**Calculated ionisation energy, electron affinity and band gap of films with (001) faces**

Table entries give the ionisation energy, electron affinity and band gap for 7 films with (001) faces. These values come from HSEsol calculations carried out in VASP 6.6.1. Structural relaxation preceded these calculations and was done with r2SCAN.

| crystal | crystal structure | film | ionisation energy (eV) | electron affinity (eV) | band gap (eV) |
|---|---|---|---|---|---|
| TiO2(001) | Pnma | 13.6 Å | 7.7 | 3.597 | 4.07 |
| Ta2O5(001) | C2/c | 8.0 Å | 9.5 | 5.099 | 4.39 |
| MgZnO2(001) | I4_1/amd | 10.6 Å | 5.5 | 2.597 | 2.95 |
| CaTiO3(001) | Pnma | 5.3 Å | 7.0 | 2.551 | 4.50 |
| MgTe(001) | rock salt | 14.9 Å | 5.5 | 4.367 | 1.09 |
| YbS(001) | rock salt | 14.1 Å | 5.7 | 2.901 | 2.78 |
| BeO(001) | P4_2/mnm | 8.1 Å | 8.3 | 1.280 | 7.01 |

A higher ionisation energy usually goes together with a larger band gap in this table. The tendency does not hold for TiO2(001) and CaTiO3(001). Of the two, TiO2(001) has the higher ionisation energy, at 7.7 eV compared with 7.0 eV. Its band gap, however, is smaller: 4.07 eV compared with 4.50 eV.